Table of minimum optical phonon frequency, formation energy, electronic permittivity and minimum direct gap for crystals that contain indium

The table lists 7 crystals that contain indium with their minimum optical phonon frequency, formation energy, electronic permittivity and minimum direct gap. We calculate all values with r2SCAN in the unnamed plane-wave code.

| crystal | structure | min. optical phonon at Γ (cm⁻¹) | formation energy (eV/atom) | electronic relative permittivity | minimum direct gap (eV) |
|---|---|---|---|---|---|
| In2SiF6 | Fm-3m | 33.13 | −2.7346 | 2.9 | 4.08 |
| ScInW2O8 | P-3m1 | 25.02 | −2.4598 | 3.4 | 3.64 |
| LiMg2InS4 | I-42m | 108.10 | −1.4072 | 4.2 | 3.29 |
| ScInO3 | Cm | 67.60 | −2.7610 | 4.3 | 3.16 |
| Sc2GaInO6 | R3 | 154.45 | −2.8559 | 4.3 | 3.98 |
| MgHfIn2O6 | P-3m1 | 66.16 | −2.4316 | 4.4 | 1.94 |
| ScInN2 | Pmn2_1 | 100.12 | −0.9714 | 6.4 | 1.93 |

At the top of the minimum direct gap scale stands In2SiF6, with 4.08 eV. At the bottom stands ScInN2, with 1.93 eV. Crystals with a larger minimum direct gap mostly have a lower electronic permittivity. LiMg2InS4 has a minimum direct gap of 3.29 eV and an electronic permittivity of 4.2. Sc2GaInO6 has a larger minimum direct gap, 3.98 eV. Its electronic permittivity, 4.3, is nonetheless higher. This pair goes against the trend. A similar minimum direct gap does not mean a similar electronic permittivity. MgHfIn2O6 has 1.94 eV and ScInN2 has 1.93 eV, but the electronic permittivity is 4.4 for MgHfIn2O6 and 6.4 for ScInN2.